# Calculated effective electron mass and band gap for crystals that contain yttrium

For 9 crystals that contain yttrium the calculated effective electron mass and band gap are given below. The calculations used optB88-vdW and were run in SIESTA 5.4.2. The structures used here come from earlier relaxations with PBEsol. The mean atomic mass column comes from the formulas, not from the calculations.

```
crystal           mean atomic mass (u)  electron mass (mₑ)  band gap (eV)
Y2ScAl2GaN6 (C2)                 35.87               0.380           1.10
La2YAl3O9 (Cmmm)                 39.44               0.532           3.31
LuYAl2O6 (P-3m1)                 41.38               0.394           3.71
Y3CF5 (P-62m)                    41.52               0.602           1.26
Y2ScGaN4 (R-3m)                  43.56               0.323           0.60
Y4AlN5 (R-3m)                    45.26               0.218           0.31
YScGaInN4 (R3m)                  46.80               0.343           0.98
YScInN3 (P3m1)                   48.45               0.471           1.19
YScHf2O7 (C2)                    54.80               0.516           4.58
```

In most pairs of crystals, the one with the larger band gap also has the larger effective electron mass. LuYAl2O6 and Y3CF5 go against this tendency. LuYAl2O6 has the larger band gap (3.71 eV against 1.26 eV), yet its effective electron mass is smaller (0.394 mₑ against 0.602 mₑ).

The 5 crystals that contain nitrogen have a mean effective electron mass of 0.347 mₑ, the others one of 0.511 mₑ. Of all entries, Y3CF5 shows the largest effective electron mass (0.602 mₑ) and Y4AlN5 the smallest (0.218 mₑ).